Computed substitution energy and change in volume per atom for carbon-doped crystals

Each of the 9 carbon-doped crystals in the table was calculated with MACE-MPA-0 using MACE, and the columns give their substitution energy and change in volume per atom.

| crystal | crystal structure | defect | substitution energy (eV) | change in volume (%) |
|---|---|---|---|---|
| GaInN2 | R3m | C-doped, cell of 28 atoms | 2.131 | 0.8 |
| GaAl3N4 | P-43m | C-doped, cell of 32 atoms | 3.398 | 0.5 |
| TaN | P-62m | C-doped, cell of 36 atoms | 1.650 | 0.4 |
| TaNbN2 | P-6 | C-doped, cell of 36 atoms | 1.854 | 0.3 |
| Al4GaInN6 | Cm | C-doped, cell of 48 atoms | 3.444 | 0.3 |
| CoNi3Si4 | R3 | C-doped, cell of 32 atoms | 3.561 | -1.1 |
| Ga3As2P | P3m1 | C-doped, +0.5% biaxial strain in the (0001) plane, cell of 24 atoms | 2.863 | -1.5 |
| Ga2AsP | R3m | C-doped, cell of 32 atoms | 2.341 | -3.3 |
| Al3BAs4 | P3m1 | C-doped, cell of 32 atoms | 1.444 | -3.8 |

Of the crystals listed, C-doped GaInN2 has the largest change in volume per atom, 0.8 %, and C-doped Al3BAs4 the smallest, -3.8 %. Between the change in volume per atom and the substitution energy there is no clear relation in this table. The 3 crystals that contain arsenic have a mean change in volume per atom of -2.9 %, compared with 0.2 % for the rest.

The defects considered here are neutral, and their energies refer to atoms exchanged with the pure elements.